Listed below are 12 films that contain arsenic with their band gap, mean nearest-neighbour distance and electron affinity. All values were computed with PBEsol using the unnamed plane-wave code.

| crystal | crystal structure | film | band gap (eV) | mean nearest-neighbour distance (Å) | electron affinity (eV) |
|---|---|---|---|---|---|
| Al5SbAs3P(11-20) | R3m | 8.1 Å | 0.851 | 2.432 | 4.352 |
| AlB2AsP2(11-20) | P3m1 | 6.7 Å | 0.271 | 2.031 | 4.760 |
| In2CuAsSe2(100) | I-4m2 | 4.2 Å | 0.536 | 2.478 | 4.287 |
| In2AsP(110) | – | 9 Å, P at the surface | 0.888 | 2.563 | 4.242 |
| Al5As2P3(100) | Imm2 | 3.9 Å | 2.085 | 2.320 | 3.811 |
| CdGeAs2(110) | I-42d | 8.4 Å | 0.560 | 2.460 | 4.424 |
| AlGa2In3As3P3(010) | Cm | 6.1 Å | 0.418 | 2.429 | 4.839 |
| GaAlAs2(11-20) | P3m1 | 16.0 Å | 1.057 | 2.435 | 4.063 |
| Ag3AsS4(100) | Pmn2_1 | 3.9 Å | 1.393 | 2.243 | 4.114 |
| Ga2SbAs(11-20) | R3m | 4.2 Å | 1.202 | 2.458 | 3.828 |
| BeSnAs2(110) | I-42d | 11.9 Å | 0.280 | 2.325 | 4.616 |
| Ga5As3P2(11-20) | R3m | 7.9 Å | 0.981 | 2.382 | 4.130 |

Of the crystals listed, In2AsP(110) has the largest mean nearest-neighbour distance (2.563 Å) and AlB2AsP2(11-20) the smallest (2.031 Å). The mean nearest-neighbour distance does not follow the electron affinity in any consistent way here.